Using the unnamed code with r2SCAN, we calculated the mean nearest-neighbour distance, surface energy, electron affinity and ionisation energy of 19 films with (101) faces. Here are the numbers.

| crystal | crystal structure | film | mean nearest-neighbour distance (Å) | surface energy (J/m²) | electron affinity (eV) | ionisation energy (eV) |
|---|---|---|---|---|---|---|
| GeO2(101) | rutile | 9.7 Å | 1.804 | 1.762 | 5.1 | 7.667 |
| TiO2(101) | I4_1/amd | 3.5 Å | 1.830 | 0.555 | 4.6 | 8.153 |
| CO2(101) | P4_12_12 | 9.9 Å | 1.299 | −0.107 | 4.3 | 9.821 |
| ScVO4(101) | I4_1/a | 8.8 Å | 1.773 | 0.938 | 3.7 | 6.747 |
| Bi2TeO2(101) | I4/mmm | 3.8 Å | 2.303 | 0.384 | 3.6 | 4.677 |
| SrAlGaSe4(101) | P4/nbm | 9.6 Å | 2.451 | 0.602 | 3.5 | 5.960 |
| BiVO4(101) | I4_1/a | 4.7 Å | 1.773 | 0.297 | 3.4 | 6.898 |
| YVO4(101) | I4_1/a | 9.1 Å | 1.798 | 1.087 | 2.9 | 6.330 |
| Mg4SiGe(101) | P4/mmm | 7.2 Å | 2.709 | 0.664 | 2.5 | 3.446 |
| HfGeO4(101) | I4_1/a | 8.8 Å | 1.812 | 1.796 | 2.4 | 6.444 |
| LiCuS(101) | P4_2/mmc | 6.4 Å | 2.324 | 0.316 | 2.3 | 3.553 |
| SiO2(101) | P4_12_12 | 12.3 Å | 1.614 | 0.649 | 2.3 | 8.663 |
| HfO2(101) | P4_2/nmc | 5.8 Å | 2.078 | 1.276 | 2.1 | 6.889 |
| BaAlGeF(101) | P4/nmm | 7.7 Å | 2.527 | 0.705 | 2.0 | 2.176 |
| Sr3Al2O6(101) | I4/mmm | 3.7 Å | 1.990 | 1.027 | 1.8 | 5.043 |
| LaZnPO(101) | P4/nmm | 10.9 Å | 2.350 | 0.885 | 1.6 | 2.900 |
| BeO(101) | P4_2/mnm | 11.6 Å | 1.572 | 1.840 | 1.2 | 7.500 |
| Ba3Lu2O6(101) | I4/mmm | 4.2 Å | 2.232 | 0.744 | 1.2 | 4.184 |
| LaNbO4(101) | I4_1/a | 9.7 Å | 1.947 | 1.029 | 0.9 | 5.520 |

For the mean nearest-neighbour distance, the range runs from 1.299 Å for CO2(101) up to 2.709 Å for Mg4SiGe(101). Crystals with a larger mean nearest-neighbour distance tend to have a lower ionisation energy, though not in every case. For TiO2(101) against ScVO4(101) it works the other way: the larger mean nearest-neighbour distance belongs to TiO2(101) (1.830 Å against 1.773 Å), but the ionisation energy of TiO2(101) is higher (8.153 eV against 6.747 eV).